Calculated values of density and volume per atom for elemental crystals

Using LDA+SOC in VASP 6.6.1, we calculated the density and volume per atom of 11 elemental crystals, which the table below summarizes.

| crystal | structure | density (g/cm³) | volume per atom (Å³) |
|---|---|---|---|
| Tc | fcc | 11.6 | 13.85 |
| Ta | bcc | 17.4 | 17.26 |
| Sc | fcc | 3.3 | 22.48 |
| Ta | fcc | 16.9 | 17.78 |
| Se | Pm-3m | 6.2 | 21.25 |
| Pb | fcc | 11.8 | 29.04 |
| Nd | bcc | 7.6 | 31.46 |
| Ba | Pm-3m | 4.2 | 54.05 |
| Sn | bcc | 7.7 | 25.70 |
| Re | bcc | 21.3 | 14.54 |
| Au | fcc | 19.8 | 16.52 |

Re has the highest density in the table, and Sc has the lowest density. A higher density is, in most cases, accompanied by a smaller volume per atom. Ta (bcc) departs from this trend. Its density is higher than that of Tc (17.4 g/cm³ against 11.6 g/cm³), yet its volume per atom is larger (17.26 Å³ against 13.85 Å³). Ta (bcc) is denser than Tc although its volume per atom is larger, because its mean atomic mass is higher (181 u against 97 u).